**Density and volume per atom of crystals of space group P2_1/m**

We run PBE calculations in VASP on 10 crystals of space group P2_1/m and collect their density and volume per atom in the table below. The formula alone fixes the mean atomic mass, so that column needs no calculation.

```json
[
  {"crystal": "Si", "density (g/cm³)": 2.9, "mean atomic mass (u)": 28.1, "volume per atom (Å³)": 16.26},
  {"crystal": "Ca3TiN3", "density (g/cm³)": 3.0, "mean atomic mass (u)": 30.0, "volume per atom (Å³)": 16.77},
  {"crystal": "Ti", "density (g/cm³)": 4.6, "mean atomic mass (u)": 47.9, "volume per atom (Å³)": 17.38},
  {"crystal": "Sc3W", "density (g/cm³)": 6.4, "mean atomic mass (u)": 79.7, "volume per atom (Å³)": 20.78},
  {"crystal": "Ge2Sn", "density (g/cm³)": 6.5, "mean atomic mass (u)": 88.0, "volume per atom (Å³)": 22.47},
  {"crystal": "BaLi2S2", "density (g/cm³)": 3.1, "mean atomic mass (u)": 43.1, "volume per atom (Å³)": 23.05},
  {"crystal": "LiSm", "density (g/cm³)": 4.8, "mean atomic mass (u)": 78.7, "volume per atom (Å³)": 26.93},
  {"crystal": "Sn", "density (g/cm³)": 7.1, "mean atomic mass (u)": 118.7, "volume per atom (Å³)": 27.93},
  {"crystal": "Sb", "density (g/cm³)": 6.7, "mean atomic mass (u)": 121.8, "volume per atom (Å³)": 30.05},
  {"crystal": "Sr", "density (g/cm³)": 2.6, "mean atomic mass (u)": 87.6, "volume per atom (Å³)": 55.62}
]
```

- The volume per atom runs from 16.26 Å³ for Si up to 55.62 Å³ for Sr.
- Mean atomic mass and volume per atom tend to move together here: a higher mean atomic mass usually comes with a larger volume per atom.
- Sc3W breaks this: its mean atomic mass is 79.7 u against 43.1 u for BaLi2S2, so it has the higher mean atomic mass, yet its volume per atom of 20.78 Å³ is smaller than the 23.05 Å³ of BaLi2S2.
- With 88.0 u for Ge2Sn and 87.6 u for Sr, the mean atomic mass barely differs, yet we get 22.47 Å³ and 55.62 Å³ for the volume per atom.

Compared with measurement, PBE usually gives slightly larger volumes and therefore slightly lower densities.